Net spin moments per atom of crystals that contain aluminium

Using VASP, the net spin moments per atom of the 10 crystals that contain aluminium collected in this table were computed with PBE+U. Before these calculations, the structures had been relaxed with PBE. No calculation is involved in the mean atomic mass, which follows from the composition given by the formula.

| crystal | net moment per atom (μB) | mean atomic mass (u) |
|---|---|---|
| MnAl2FeF10 (C2/m) | 0.6 | 25.3 |
| VCr2AlO6 (R3) | 0.8 | 27.8 |
| VMnCrAlO6 (R3) | 0.9 | 28.1 |
| MnAlGaFeF10 (Cm) | 0.6 | 28.4 |
| Y2AlFeO6 (Fm-3m) | 0.5 | 35.7 |
| AlCuSb4O12 (P2/m) | 0.0 | 42.8 |
| La2AlFeO6 (P4/mmm) | 0.5 | 45.7 |
| La2AlFeS6 (P4/mmm) | 0.5 | 55.3 |
| La2AlFeSe6 (P4/mmm) | 0.4 | 83.4 |
| MnAl2Te4 (I-42m) | 0.0 | 88.5 |

There is a general tendency for the net spin moment per atom to be smaller where the mean atomic mass is higher. An exception is VMnCrAlO6: its mean atomic mass (28.1 u) is higher than that of MnAl2FeF10 (25.3 u), yet its net spin moment per atom, 0.9 μB, is larger than that of MnAl2FeF10 (0.6 μB). Another exception concerns La2AlFeS6 and AlCuSb4O12: La2AlFeS6 has the higher mean atomic mass of the two (55.3 u versus 42.8 u), yet its net spin moment per atom (0.5 μB) is larger than that of AlCuSb4O12 (0.0 μB).